The table lists electron affinity, net spin moment per atom and band gap for 7 sheets that contain chlorine, all calculated with r2SCAN+rVV10 in VASP 6.6.1. Relaxation of the structures had been done with rev-vdW-DF2, ahead of the calculations listed here.

```
crystal,form,electron affinity (eV),net moment per atom (μB),band gap (eV)
TiCl3,2 layers,5.258,0.2,0.33
Ni2BrCl3,2 layers,5.030,0.7,1.86
MnCdCl4,single layer,3.818,0.8,3.16
Ag2ReCl6,2 layers,5.236,0.3,1.49
CrCl3,2 layers,4.926,0.8,2.44
VClO,2 layers,5.441,0.7,0.16
CrClO,single layer,4.936,1.0,1.51
```

A tendency showed between net spin moment per atom and electron affinity: as one rose, the other mostly fell. The comparison of VClO with Ag2ReCl6 ran the other way. With 0.7 μB against 0.3 μB, VClO had the larger net spin moment per atom, yet its electron affinity of 5.441 eV was larger than the 5.236 eV of Ag2ReCl6.